### Table of crystals that contain oxygen with effective electron mass and minimum direct gap

We calculated the effective electron mass and minimum direct gap of 8 crystals that contain oxygen. The method was LDA. The calculations ran in SIESTA 5.4.2. The crystal structures were relaxed beforehand with r2SCAN. Note the difference between the columns. The mean atomic mass follows from the formula, not from the calculations.

| crystal | electron mass (mₑ) | minimum direct gap (eV) | mean atomic mass (u) |
|---|---|---|---|
| WMoO6 (P4cc) | 0.222 | 0.688 | 46.97 |
| Al4AgAu3O8 (Imm2) | 0.590 | 0.722 | 58.42 |
| NaBiO2 (R-3m) | 0.328 | 1.476 | 65.99 |
| ScGaO3 (P6_3/mmc) | 0.382 | 2.961 | 32.54 |
| Sr2ZrHfO6 (P2_1/c) | 0.641 | 3.758 | 54.09 |
| ZrHfSi2O8 (P2) | 0.938 | 3.215 | 37.82 |
| Zr3HfO8 (Pmm2) | 0.774 | 4.090 | 48.35 |
| Li2TaNbO6 (C2) | 1.666 | 3.710 | 38.37 |

The largest minimum direct gap in the table belongs to Zr3HfO8, at 4.090 eV. The smallest belongs to WMoO6, at 0.688 eV. As a rule, a larger effective electron mass goes with a larger minimum direct gap in this table. Compare ZrHfSi2O8 with Sr2ZrHfO6. ZrHfSi2O8 has an effective electron mass of 0.938 mₑ, Sr2ZrHfO6 one of 0.641 mₑ. Still, ZrHfSi2O8 has a smaller minimum direct gap, with 3.215 eV against 3.758 eV. Split the table into two groups. The 3 crystals that contain zirconium have a mean minimum direct gap of 3.688 eV. The rest have a mean of 1.911 eV.